This section reports calculated work function, mean nearest-neighbour distance and surface energy for 18 films that contain germanium. All values were obtained with PBEsol as implemented in VASP.

| crystal | crystal structure | film | work function (eV) | mean nearest-neighbour distance (Å) | surface energy (J/m²) |
|---|---|---|---|---|---|
| NiPtSiGe(110) | Pmm2 | 7.1 Å | 5.005 | 2.366 | 0.810 |
| NiGe(010) | Pnma | 5.1 Å | 4.562 | 2.305 | 1.672 |
| Hf2Ge(101) | I4/mcm | 6.1 Å | 3.516 | 2.724 | 2.211 |
| Si3GeC2(010) | Cc | 15.1 Å | 4.889 | 1.958 | 1.497 |
| NiRuGe2(010) | Pmn2_1 | 5.6 Å | 4.723 | 2.399 | 2.487 |
| Ti2Si3Ge(110) | C222_1 | 17.9 Å | 4.832 | 2.523 | 1.906 |
| In2Ge(110) | antifluorite | 11.9 Å | 4.145 | 2.880 | 0.486 |
| NiPdGe2(010) | P2_1/m | 5.2 Å | 4.509 | 2.340 | 1.419 |
| ZnGeN2(10-10) | R-3m | 4.3 Å | 4.932 | 1.931 | 1.896 |
| SiGeSn2(010) | Fmm2 | 7.9 Å | 4.281 | 2.594 | 0.544 |
| NiPd2IrGe2(001) | P-4m2 | 6.4 Å | 4.784 | 2.542 | 1.414 |
| LaCuGe(11-20) | P6_3/mmc | 8.6 Å | 3.465 | 2.610 | 1.400 |
| Cu3Ge(100) | Pmmn | 8.3 Å | 4.799 | 2.544 | 1.135 |
| GeSn2Pb(11-20) | P3m1 | 9.0 Å | 4.000 | 2.804 | 0.346 |
| CoNiSiGe(001) | P2_1/m | 5.8 Å | 4.480 | 2.279 | 1.911 |
| LiPd2Ge(110) | Heusler | 8.5 Å | 4.297 | 2.522 | 1.008 |
| MoSiGe(110) | I4mm | 11.5 Å | 4.273 | 2.566 | 2.189 |
| NiIrGe2(100) | Pmn2_1 | 5.4 Å | 4.750 | 2.378 | 1.819 |

There is a general tendency for the work function to be smaller in crystals with a larger mean nearest-neighbour distance. One departure from the trend concerns Ti2Si3Ge(110) and CoNiSiGe(001). With a mean nearest-neighbour distance of 2.523 Å, Ti2Si3Ge(110) lies above CoNiSiGe(001) at 2.279 Å, but its work function, 4.832 eV, is larger than that of CoNiSiGe(001), 4.480 eV. No crystal in the table exceeds the work function of NiPtSiGe(110), which is 5.005 eV, and none falls below that of LaCuGe(11-20), which is 3.465 eV.